How crystals of space group Cm compare: band gaps

Below are calculated band gaps for 11 crystals of space group Cm. The calculations used rev-vdW-DF2 and ran in VASP. These calculations start from structures that were already relaxed with PBE+D3(BJ). Unlike the other values, the mean atomic mass is fixed by the formula alone.

```
crystal      mean atomic mass (u)  band gap (eV)
ReMoSe2S2                   84.04          0.000
Re4Te3Se2S3                115.15          0.000
ZrMoTe2Se2                 100.05          0.000
TaMoAs2I2                  113.42          0.000
Hf3Te3Se2S                 123.14          0.000
ZrHf3Se7S                  100.96          0.233
Mo4Te3Se2S3                 85.06          0.599
Mo2SeS3                     61.18          0.734
Nb2Br5Cl3                   69.17          0.790
Ga3Se2S                     66.53          0.883
Ta2BiPS4O4                  66.17          2.080
```

- As a rule, the mean atomic mass goes down as the band gap goes up. It is a tendency, not a law.
- ZrHf3Se7S and ReMoSe2S2 go against the trend. The band gap is 0.233 eV for ZrHf3Se7S and 0.000 eV for ReMoSe2S2. But the mean atomic mass is 100.96 u for ZrHf3Se7S and 84.04 u for ReMoSe2S2, so it is higher for ZrHf3Se7S.
- The 8 crystals that contain selenium have a mean band gap of 0.306 eV. The others average 0.957 eV.